**Calculated elastic constant C33 and net spin moment per atom of crystals that contain vanadium**

The table lists elastic constant C33 and net spin moment per atom for 13 crystals that contain vanadium, calculated with PBEsol in the unnamed code.

```
crystal   structure  C33 (GPa)  net moment per atom (μB)
VCd3         I4/mmm      85.71                      0.81
VAlN2         P-4m2     242.93                      0.40
VO2          rutile     435.09                      0.33
HfVN2           R3m     321.40                      0.29
ZrVN2        P4/mmm     551.51                      0.20
VAu          P4/nmm     229.49                      0.20
TiV2CN2       P-6m2     809.05                      0.17
VSiO4        I4_1md     525.44                      0.17
Hf2TiVN4     I4/mmm     632.00                      0.15
ZrVGe2       P4/mmm     285.78                      0.12
VCdO3          P4mm      59.76                      0.11
ZrVN2         P-3m1     586.01                      0.05
VAu3         P4/mmm     211.44                      0.00
```

No consistent trend links elastic constant C33 and net spin moment per atom in these data.